Here we look at 13 crystals of two elements. For each one, the table gives the elastic constant C13, elastic constant C33 and shear modulus as calculated with SevenNet-0 using SevenNet.

```json
[
  {"crystal": "K2O", "structure": "P-3", "C13 (GPa)": 3.9, "C33 (GPa)": 18, "shear modulus (GPa)": 5.45},
  {"crystal": "PdTe", "structure": "NiAs type", "C13 (GPa)": 92.5, "C33 (GPa)": 116, "shear modulus (GPa)": 6.53},
  {"crystal": "Mg3Sb2", "structure": "P-3m1", "C13 (GPa)": 28.7, "C33 (GPa)": 60, "shear modulus (GPa)": 15.16},
  {"crystal": "AlAg", "structure": "R-3m", "C13 (GPa)": 85.5, "C33 (GPa)": 182, "shear modulus (GPa)": 16.69},
  {"crystal": "Hf3Au4", "structure": "R-3", "C13 (GPa)": 130.8, "C33 (GPa)": 192, "shear modulus (GPa)": 18.72},
  {"crystal": "Nb2S5", "structure": "I4/mmm", "C13 (GPa)": 52.2, "C33 (GPa)": 62, "shear modulus (GPa)": 20.24},
  {"crystal": "In2Co3", "structure": "P-3m1", "C13 (GPa)": 85.4, "C33 (GPa)": 120, "shear modulus (GPa)": 22.99},
  {"crystal": "ScTe", "structure": "NiAs type", "C13 (GPa)": 59.0, "C33 (GPa)": 110, "shear modulus (GPa)": 23.81},
  {"crystal": "WSi2", "structure": "P6_222", "C13 (GPa)": 207.6, "C33 (GPa)": 248, "shear modulus (GPa)": 41.21},
  {"crystal": "Ni2Ru3", "structure": "P4/mmm", "C13 (GPa)": 215.8, "C33 (GPa)": 298, "shear modulus (GPa)": 41.69},
  {"crystal": "TaAs", "structure": "I4_1md", "C13 (GPa)": 122.5, "C33 (GPa)": 171, "shear modulus (GPa)": 48.66},
  {"crystal": "NiPt", "structure": "P4/mmm", "C13 (GPa)": 213.0, "C33 (GPa)": 292, "shear modulus (GPa)": 70.92},
  {"crystal": "TaN", "structure": "I4_1md", "C13 (GPa)": 216.8, "C33 (GPa)": 500, "shear modulus (GPa)": 148.27}
]
```

The highest elastic constant C13 belongs to TaN, at 216.8 GPa. At the other end sits K2O, whose elastic constant C13 of 3.9 GPa is the lowest in the table. Next, compare elastic constant C33 and elastic constant C13. In this table, a higher elastic constant C33 usually goes along with a higher elastic constant C13. Exceptions do occur, such as AlAg compared with PdTe. With 182 GPa against 116 GPa, AlAg has the higher elastic constant C33, but its elastic constant C13 (85.5 GPa) is lower than that of PdTe (92.5 GPa).